Using PBE0@PBE as implemented in GPAW, we obtain the maximum gap near the Fermi level and maximum atomic spin moment of 6 point defects in crystals that contain strontium, shown in the table. The calculations start from structures relaxed with PBEsol.

| crystal | crystal structure | defect | max. gap near the Fermi level (eV) | max. spin moment of an atom (μB) |
|---|---|---|---|---|
| SrCaF4 | R-3m | In-doped, −1.5% biaxial strain in the (0001) plane, cell of 24 atoms | 5.074 | 0.34 |
| Sr2MgH6 | P-3m1 | H vacancy, cell of 26 atoms | 1.901 | 0.04 |
| SrSi6N8 | Imm2 | O-doped, cell of 30 atoms | 2.881 | 0.12 |
| SrF2 | Pnma | S-doped, cell of 24 atoms | 4.566 | 0.43 |
| Sr2H2BrCl | P4mm | H vacancy, cell of 23 atoms | 3.339 | 0.04 |
| SrBi2O6 | P-31m | N-doped, cell of 27 atoms | 2.943 | 0.33 |

The maximum gap near the Fermi level and the maximum atomic spin moment follow a common tendency, with a larger maximum gap near the Fermi level generally going with a larger maximum atomic spin moment. Compared with O-doped SrSi6N8, the H vacancy in Sr2H2BrCl has a larger maximum gap near the Fermi level (3.339 eV against 2.881 eV) but a smaller maximum atomic spin moment (0.04 μB against 0.12 μB), contrary to the trend.